### Computed minimum direct gap and lattice parameter a for a set of crystals of space group P4/mmm that contain oxygen

For each of 13 crystals of space group P4/mmm that contain oxygen, the workflow calculated the minimum direct gap and lattice parameter a with PBE, using ABINIT 10.8.3. The results are collected in the following table.

```
crystal,minimum direct gap (eV),a (Å)
BaSrTeO,1.287,4.3748
BaSn2PbO6,1.387,4.1482
Ba2TaAlO6,1.455,4.0291
HfTiPb2O6,1.738,4.0817
ZrTiPb2O6,1.745,4.1012
BaSrSO,1.861,4.0811
Ba2TaGaO6,1.861,4.0495
TiSnPb2O6,1.904,4.0552
BaTi2PbO6,1.939,3.9957
Ba2TaInO6,2.066,4.1617
SrCaTi2O6,2.163,3.9085
Na2CaOF2,2.190,4.7093
BaHf2PbO6,3.457,4.1772
```

Sorting the table by lattice parameter a does not bring the minimum direct gap into any recognisable order. The comparison of Ba2TaInO6 with BaHf2PbO6 shows that nearly equal lattice parameter a (4.1617 Å against 4.1772 Å) can come with a clearly different minimum direct gap (2.066 eV against 3.457 eV). The series Ba2TaAlO6 1.455 eV, Ba2TaGaO6 1.861 eV, Ba2TaInO6 2.066 eV differs in a single element that descends one group, and along it the minimum direct gap goes up each time.